**Table of minimum optical phonon frequency, volume per atom and density for crystals that contain nitrogen**

This table holds the minimum optical phonon frequency, volume per atom and density of 8 crystals that contain nitrogen. The numbers come from PET-OMAD-S calculations run in UPET.

```
crystal     structure  min. optical phonon at Γ (cm⁻¹)  volume per atom (Å³)  density (g/cm³)
Sc3InBN5         I4mm                          −597.98                 10.91            5.032
NbSiN2       I4_1/amd                          −418.53                  9.53            6.493
Zr3RuN4         P-6m2                          −285.46                 11.18            7.997
Nb2RuN3         P-62m                          −235.28                 10.23            8.895
Al3In3Sb5N         Pm                          −206.61                 27.31            5.311
Sb4N5            I4/m                          −197.81                 14.73            6.979
HfSi4PbN8          Pm                           −93.05                 12.28            5.892
PtPN3            Amm2                           172.47                 15.97            5.574
```

PtPN3 has the highest minimum optical phonon frequency in the table, with 172.47 cm⁻¹. Sc3InBN5 has the lowest minimum optical phonon frequency, with −597.98 cm⁻¹. Compare the volume per atom and minimum optical phonon frequency columns. Mostly, where the volume per atom is larger, the minimum optical phonon frequency is higher too. The trend is not strict. For Al3In3Sb5N the volume per atom is 27.31 Å³, for HfSi4PbN8 it is 12.28 Å³. So Al3In3Sb5N has the larger volume per atom. But the minimum optical phonon frequency of Al3In3Sb5N (−206.61 cm⁻¹) is lower than that of HfSi4PbN8 (−93.05 cm⁻¹). In this table, imaginary phonon frequencies are listed as negative numbers. A single such frequency is enough to show that the structure is not stable in this form.